The table lists the band gaps of 16 crystals that contain nitrogen, calculated with LDA in VASP. The mean atomic mass follows directly from the formula and was not calculated.

| crystal | structure | mean atomic mass (u) | band gap (eV) |
|---|---|---|---|
| YN | rock salt | 51 | 0.01 |
| TaN | P6/mmm | 97 | 0.00 |
| NbN | rock salt | 53 | 0.00 |
| AlN | rock salt | 20 | 4.80 |
| HfN | zinc blende | 96 | 0.00 |
| Nb8N5 | Cmmm | 63 | 0.00 |
| AlN | P1 | 20 | 3.80 |
| BH8C2N | P-1 | 5 | 4.94 |
| H4IN | P4/nmm | 24 | 3.40 |
| YAl7N8 | Cm | 24 | 3.36 |
| HfTaN2 | R-3m | 97 | 0.00 |
| Hf2N | rutile | 124 | 0.00 |
| AlN | Imm2 | 20 | 2.84 |
| SiN2 | I-42d | 19 | 0.00 |
| BN | zinc blende | 12 | 4.38 |
| BN | P1 | 12 | 3.48 |

Band gap and mean atomic mass mostly run opposite: a larger band gap usually means a lower mean atomic mass. Counterexample: H4IN and SiN2. Band gap: 3.40 eV and 0.00 eV. Mean atomic mass: 24 u and 19 u. So H4IN has the larger band gap and yet the higher mean atomic mass. Of the crystals, 3 contain boron. Their mean band gap is 4.27 eV, against 1.40 eV for the others. With LDA, calculated band gaps tend to fall below measured values.